### Band gaps of crystals that contain gallium

The following table covers 10 crystals that contain gallium and gives their band gaps as calculated with PBEsol in Quantum ESPRESSO. The mean atomic mass does not come from the calculations. It follows directly from the formula.

| crystal | band gap (eV) | mean atomic mass (u) |
|---|---|---|
| Ga5Sb2As3 (Cm) | 0.0 | 82 |
| Ga2SbAs (P-4m2) | 0.0 | 84 |
| LaGaPb (P6_3/mmc) | 0.0 | 139 |
| Ga2InSb3 (Cm) | 0.0 | 103 |
| Zr2GaSb (Amm2) | 0.0 | 93 |
| GaAl3As4 (I-42m) | 1.3 | 56 |
| Al2GaP3 (C222) | 1.5 | 36 |
| AlGaIn2O6 (P-3m1) | 1.7 | 42 |
| MgZnAlGa3O8 (R3m) | 3.2 | 32 |
| GaPN2O (Cm) | 3.8 | 29 |

Splitting the table, the 3 crystals that contain oxygen give a mean band gap of 2.9 eV, the remaining ones 0.4 eV. A higher mean atomic mass usually goes with a smaller band gap in this set. Compare AlGaIn2O6 and Al2GaP3. The mean atomic mass of AlGaIn2O6 is higher, 42 u against 36 u, yet its band gap of 1.7 eV is larger than the 1.5 eV of Al2GaP3.

These calculations do not establish that every crystal here can be made. Some exist only on paper.